Data memo: density of states near the Fermi level and work function of films that contain hafnium

This table collects density of states near the Fermi level and work function for 10 films that contain hafnium, all obtained from PW91 calculations in SIESTA. The geometries used here come from an earlier relaxation with PBEsol.

| crystal | crystal structure | film | DOS within 0.2 eV of the Fermi level (states/eV per atom) | work function (eV) |
|---|---|---|---|---|
| ZrHf2Ti2N5(110) | I4/mmm | 8.8 Å | 0.441 | 2.007 |
| HfTi2(11-20) | P-6m2 | 7.0 Å | 1.806 | 3.765 |
| HfTaO4(101) | P4/mmm | 11.5 Å | 0.543 | 3.159 |
| ZrHfC2(11-20) | P-6m2 | 10.0 Å | 0.396 | 2.901 |
| HfWC(11-20) | P3m1 | 4.6 Å | 0.572 | 3.117 |
| HfMoN2(11-20) | P-6m2 | 7.2 Å | 0.419 | 2.700 |
| ZrHfSi2(100) | Pmn2_1 | 7.5 Å | 0.441 | 3.363 |
| HfCo2Si2(100) | I4/mmm | 5.5 Å | 1.018 | 4.309 |
| HfTiSi2(110) | Pmc2_1 | 9.0 Å | 0.722 | 3.115 |
| ZrHfNbN3(110) | I4mm | 8.9 Å | 0.348 | 2.329 |

The work function ranges from 2.007 eV for ZrHf2Ti2N5(110) to 4.309 eV for HfCo2Si2(100). Most crystals with a larger work function also show a higher density of states near the Fermi level. The tendency does not hold for ZrHfSi2(100) and HfTiSi2(110). Although ZrHfSi2(100) has the larger work function, 3.363 eV against 3.115 eV, its density of states near the Fermi level of 0.441 states/eV per atom is lower than the 0.722 states/eV per atom of HfTiSi2(110). Averaged over the 3 crystals that contain nitrogen, the work function is 2.345 eV. Over the remaining crystals it is 3.390 eV.